### The defect formation energy, maximum shift of a host atom and outward shift of the neighbours of point defects in crystals that contain sulfur

We calculate the defect formation energy, maximum shift of a host atom and outward shift of the neighbours of 11 point defects in crystals that contain sulfur with PET-OMat-S+D3(BJ) in UPET, and the following table reports the results.

| crystal | crystal structure | defect | defect formation energy (eV) | max. shift of a host atom (Å) | mean outward shift of neighbours (Å) |
|---|---|---|---|---|---|
| SbSI | Pnma | I-on-S antisite, cell of 24 atoms | 0.706 | 0.26 | 0.20 |
| ZnCd2Te2S | P3m1 | Cd-on-Zn antisite, cell of 24 atoms | 0.129 | 0.20 | 0.13 |
| Ga3In5Se5S3 | Cm | Se-on-In antisite (site 5 of 5), cell of 32 atoms | 2.104 | 1.22 | 0.13 |
| Ga2CS | Cm | C vacancy, +3.6% biaxial strain in the (10-10) plane, cell of 31 atoms | 0.388 | 0.40 | 0.11 |
| Hf2SnS6 | P-3m1 | Sn-on-S antisite (site 3 of 3), cell of 36 atoms | 3.795 | 0.14 | 0.11 |
| PtSnSe2S2 | P3m1 | S vacancy (next to 3 Pt), cell of 23 atoms | 2.275 | 0.15 | 0.08 |
| Ga3InSe3S | P3m1 | Se-on-S antisite, cell of 32 atoms | 0.206 | 0.04 | 0.04 |
| Mo2Se3S | P3m1 | Se-on-S antisite, cell of 24 atoms | 0.453 | 0.03 | 0.03 |
| GaS | P6_3/mmc | Ga-on-S antisite, +0.8% biaxial strain in the (0001) plane, cell of 32 atoms | 2.118 | 0.04 | -0.01 |
| W2TeS3 | P3m1 | Te vacancy, cell of 23 atoms | 1.874 | 0.04 | -0.03 |
| Ga4Se3S | P3m1 | S vacancy, cell of 31 atoms | 3.242 | 0.19 | -0.19 |

Among these crystals, the Se-on-In antisite in Ga3In5Se5S3 has the largest maximum shift of a host atom, 1.22 Å, and the Se-on-S antisite in Mo2Se3S the smallest, 0.03 Å. The table shows a general tendency for the outward shift of the neighbours to rise as the maximum shift of a host atom rises. One exception concerns the S vacancy in Ga4Se3S and the Se-on-S antisite in Ga3InSe3S: the S vacancy in Ga4Se3S has the larger maximum shift of a host atom, 0.19 Å compared with 0.04 Å, but its outward shift of the neighbours, -0.19 Å, is smaller than the 0.04 Å of the Se-on-S antisite in Ga3InSe3S.

All defects here carry no charge. Their energies assume that atoms are exchanged with the pure elements.